Using GPAW 26.7.0 at the r2SCAN+D3(BJ) level, we have calculated the distance to the site's neighbours and change in volume per atom of 9 point defects in crystals that contain molybdenum. The results are collected in the table below.

```
crystal    crystal structure                      defect  mean distance to neighbours (Å)  change in volume (%)
Mo2TeS3                 P3m1  Re-doped, cell of 24 atoms                             2.39                 0.412
Ta2WMoS8                Pmm2                    12.5% Cl                             2.51                -0.357
TaMoSeS3                P3m1                    8.33% As                             2.52                 0.305
NbMoTeSe3               P3m1  As-doped, cell of 24 atoms                             2.54                -0.792
TiWMoS6                 P3m1                    16.7% As                             2.55                -0.479
Mo4SeS7                 P3m1                    14.3% As                             2.62                 0.748
W3MoSeS7                P3m1                    4.76% Sb                             2.75                 1.476
MoSnS4                 P-6m2                      25% Cl                             2.79                 3.115
MoTeS                     Cm                      25% Bi                             2.96                 7.583
```

The change in volume per atom is largest for MoTeS with 25% Bi, at 7.583 %, and smallest for As-doped NbMoTeSe3, at -0.792 %. A larger change in volume per atom is, for the most part, accompanied by a larger distance to the site's neighbours. One exception is Re-doped Mo2TeS3 relative to As-doped NbMoTeSe3. The change in volume per atom is 0.412 % for Re-doped Mo2TeS3 and -0.792 % for As-doped NbMoTeSe3, but the distance to the site's neighbours of Re-doped Mo2TeS3, 2.39 Å, is smaller than the 2.54 Å of As-doped NbMoTeSe3.